**Crystals with the rutile structure: elastic constant C11, lattice parameter a and elastic constant C13**

For 6 crystals with the rutile structure we tabulate the elastic constant C11, lattice parameter a and elastic constant C13. These are computed results, obtained with r2SCAN+D3(BJ) using VASP.

| crystal | C11 (GPa) | a (Å) | C13 (GPa) |
|---|---|---|---|
| PbO2 | 150.90 | 4.97 | 129 |
| TeO2 | 184.99 | 5.02 | 140 |
| CS2 | 6.42 | 5.25 | 5 |
| Se2C | 6.31 | 5.59 | 5 |
| SI2 | 11.15 | 7.79 | 3 |
| SeI2 | 10.66 | 8.05 | 3 |

There is a tendency, rather than a strict rule, for a larger lattice parameter a to accompany a lower elastic constant C13. One case running against this is TeO2, whose lattice parameter a (5.02 Å) exceeds that of PbO2 (4.97 Å) while its elastic constant C13 (140 GPa) is higher than that of PbO2 (129 GPa). Of the crystals listed, SeI2 has the largest lattice parameter a (8.05 Å) and PbO2 the smallest (4.97 Å).